For 10 crystals that contain chromium we calculated the band gap and net spin moment per atom with mBJ, using VASP. The results are collected in the table below. The structures used here were first relaxed with PBEsol. The tabulated values were then calculated on those fixed structures. The mean atomic mass is listed for reference only. It is taken from the formula and was not calculated.

```
crystal     structure  mean atomic mass (u)  band gap (eV)  net moment per atom (μB)
K3CrF6          Fm-3m                  28.3            5.3                     0.300
NaCrO2           C2/m                  26.7            3.6                     0.000
YCrO3            Pnma                  37.8            2.9                     0.600
TaCrO4         I4_1md                  49.5            2.7                     0.500
CuCrO2           C2/m                  36.9            1.9                     0.000
LiCrS2           C2/m                  30.8            1.7                     0.000
MgCr4CdSe8      F-43m                  69.7            1.3                     0.857
Cr2CdSe4       spinel                  76.0            1.0                     0.857
Li2Cr3TeO8       R-3m                  30.4            0.6                     0.571
Cr4AlCuSe8      F-43m                  66.4            0.4                     0.857
```

- The table shows a positive tendency between mean atomic mass and net spin moment per atom. A higher mean atomic mass mostly comes with a larger net spin moment per atom.
- CuCrO2 and K3CrF6 go against this tendency. The mean atomic mass of CuCrO2 (36.9 u) is higher than that of K3CrF6 (28.3 u), yet its net spin moment per atom (0.000 μB) is smaller than the net spin moment per atom of K3CrF6 (0.300 μB).
- Although the mean atomic mass of LiCrS2 (30.8 u) almost matches that of Li2Cr3TeO8 (30.4 u), the net spin moment per atom does not: 0.000 μB against 0.571 μB.
- Splitting the table by whether the crystals contain selenium gives a mean net spin moment per atom of 0.857 μB for those 3 crystals and 0.282 μB for the rest.